**Computed elastic constant C44, elastic constant C11 and shear modulus, crystals that contain magnesium**

Given: the elastic constant C44, elastic constant C11 and shear modulus of 17 crystals that contain magnesium, as calculated with PET-OMat-S in UPET 0.3.1.

| crystal | C44 (GPa) | C11 (GPa) | shear modulus (GPa) |
|---|---|---|---|
| BaSrMg4 (P6_3mc) | 7.7 | 34.69 | 8 |
| MgZn3Te4 (P-43m) | 24.6 | 55.57 | 18 |
| Mg2Cd2TeSe3 (R3m) | 12.5 | 64.21 | 15 |
| KMgAs (P6_3mc) | 6.8 | 65.48 | 13 |
| MgMnTe2 (P-3m1) | 17.5 | 76.86 | 20 |
| MgAg2 (cubic Laves) | 26.1 | 77.99 | 17 |
| MgHgS2 (P6_3mc) | 16.0 | 78.22 | 18 |
| YMgCdAu (F-43m) | 30.9 | 80.55 | 20 |
| Mg3Cu3As4 (P-43m) | 16.9 | 86.48 | 17 |
| Y4MgScRh2 (R-3m) | 20.5 | 87.91 | 16 |
| Mg2Zn2CdS5 (R3m) | 19.4 | 89.34 | 23 |
| MgAu (CsCl type) | 48.0 | 104.80 | 33 |
| MgCu2SiS4 (I-42m) | 41.1 | 105.08 | 30 |
| Mg2ZnAs2 (P-4m2) | 39.2 | 122.47 | 34 |
| Mg2Pt (P6_222) | 19.6 | 139.19 | 32 |
| MgTiCu2O4 (P-6m2) | 36.7 | 156.66 | 21 |
| Mg2CdCo3O6 (P3m1) | 62.3 | 246.96 | 70 |

The shear modulus ranges from 8 GPa for BaSrMg4 to 70 GPa for Mg2CdCo3O6. As a tendency, the elastic constant C11 is higher where the shear modulus is higher. MgMnTe2 breaks this tendency: its shear modulus is higher than that of Y4MgScRh2 (20 GPa against 16 GPa), yet its elastic constant C11 is lower (76.86 GPa against 87.91 GPa).